**Computed surface energy and mean nearest-neighbour distance of films with (0001) faces**

Each row of the table is one of 11 films with (0001) faces. The columns hold surface energy and mean nearest-neighbour distance, and these were computed in LAMMPS with EAM.

| crystal | crystal structure | film | surface energy (J/m²) | mean nearest-neighbour distance (Å) |
|---|---|---|---|---|
| Re(0001) | P6_3/mmc | 6.7 Å | 2.2 | 2.714 |
| Fe3Co2(0001) | R-3m | 4.1 Å | 2.2 | 2.365 |
| Fe3Ni2(0001) | R-3m | 8.2 Å | 2.0 | 2.417 |
| Co3W(0001) | P6_3/mmc | 8.2 Å | 1.8 | 2.468 |
| Ni(0001) | hcp | 12.3 Å | 1.4 | 2.481 |
| ZrTi3(0001) | P6_3/mmc | 7.0 Å | 1.4 | 2.956 |
| Al3Ni2(0001) | P-3m1 | 19.6 Å | 1.4 | 2.429 |
| Ag3Au(0001) | P6_3/mmc | 11.8 Å | 0.9 | 2.827 |
| Au(0001) | P6_3/mmc | 4.8 Å | 0.7 | 2.735 |
| Mg(0001) | hcp | 5.2 Å | 0.4 | 3.116 |
| Pb(0001) | hcp | 14.6 Å | 0.3 | 3.448 |

Compare the columns for surface energy and mean nearest-neighbour distance. Where the surface energy is higher, the mean nearest-neighbour distance is mostly smaller. The tendency does not hold everywhere. Take Re(0001) and Al3Ni2(0001). The surface energy of Re(0001) is 2.2 J/m² and that of Al3Ni2(0001) is 1.4 J/m², so Re(0001) has the higher surface energy. Even so, the mean nearest-neighbour distance of Re(0001) is larger than that of Al3Ni2(0001), 2.714 Å compared with 2.429 Å.